For 10 crystals of space group Pmm2, the volume per atom and density were computed with revTPSS using VASP, and the results are given in the table. No calculation is involved in the mean atomic mass, which is obtained from the formula of each crystal.

```
crystal      volume per atom (Å³)  density (g/cm³)  mean atomic mass (u)
MgAlB2C2                   10.633            2.523                    16
Ca2Li2SbAs                 23.545            3.417                    48
HgPbTeSe                   37.986            6.714                   154
Nb3Co3Ru5Mo                13.805           10.594                    88
Ta3Al3Ru2                  15.448           11.097                   103
MgInB2C2                   11.675            4.380                    31
SiGeSn2                    27.422            5.119                    85
LiScTeS                    22.325            3.934                    53
CdHgTeSe                   32.424            6.652                   130
MgGaB2C2                   10.667            3.624                    23
```

At 37.986 Å³, HgPbTeSe has the largest volume per atom in the table, and MgAlB2C2, at 10.633 Å³, has the smallest. A higher mean atomic mass tends to go with a larger volume per atom, although the relation is not strict. Against this tendency, the volume per atom of Nb3Co3Ru5Mo is smaller than that of Ca2Li2SbAs, 13.805 Å³ as opposed to 23.545 Å³, even though Nb3Co3Ru5Mo has the higher mean atomic mass of the two (88 u as opposed to 48 u). Along MgAlB2C2 10.633 Å³, MgGaB2C2 10.667 Å³, MgInB2C2 11.675 Å³, where a single element is exchanged for the one below it in the periodic table, every step brings an increase in volume per atom.